This table contains volume per atom, density of states near the Fermi level and density of 11 crystals that contain tantalum, computed at the PBEsol level with Quantum ESPRESSO 7.5. Unlike the other columns, the mean atomic mass follows from the formula alone.

| crystal | structure | mean atomic mass (u) | volume per atom (Å³) | DOS within 0.2 eV of the Fermi level (states/eV per atom) | density (g/cm³) |
|---|---|---|---|---|---|
| ScTaC2 | P6_3/mmc | 62.5 | 11.42 | 0.143 | 9.083 |
| HfTaC2 | P4/nmm | 95.9 | 11.54 | 0.229 | 13.793 |
| TaNbCN | R-3m | 75.0 | 10.81 | 0.288 | 11.513 |
| Ta2N | CdI2 type | 125.3 | 13.18 | 0.373 | 15.782 |
| Ta2GaC | P6_3/mmc | 110.9 | 13.96 | 0.378 | 13.192 |
| TaSiGe | P4/nmm | 93.9 | 15.86 | 0.412 | 9.829 |
| TaWMo | Fmm2 | 153.6 | 16.09 | 0.473 | 15.851 |
| TaGa2 | P6/mmm | 106.8 | 15.66 | 0.489 | 11.323 |
| RbScTa2O6 | I-42m | 58.8 | 12.20 | 0.629 | 8.008 |
| Ta2Be | I4/mcm | 123.6 | 14.44 | 0.698 | 14.221 |
| TiTaNb2 | Pmmm | 103.7 | 17.20 | 1.623 | 10.010 |

- TiTaNb2 shows the largest volume per atom of the table and TaNbCN the smallest.
- Where the volume per atom is larger, the density of states near the Fermi level is usually higher too.
- One exception is given by TaSiGe and RbScTa2O6, with values of volume per atom of 15.86 Å³ and 12.20 Å³ and values of density of states near the Fermi level of 0.412 states/eV per atom and 0.629 states/eV per atom. Here the crystal with the larger volume per atom, TaSiGe, has the lower density of states near the Fermi level.
- A further exception is given by TaWMo and Ta2Be: the volume per atom of TaWMo is larger (16.09 Å³ against 14.44 Å³), yet its density of states near the Fermi level is lower (0.473 states/eV per atom against 0.698 states/eV per atom).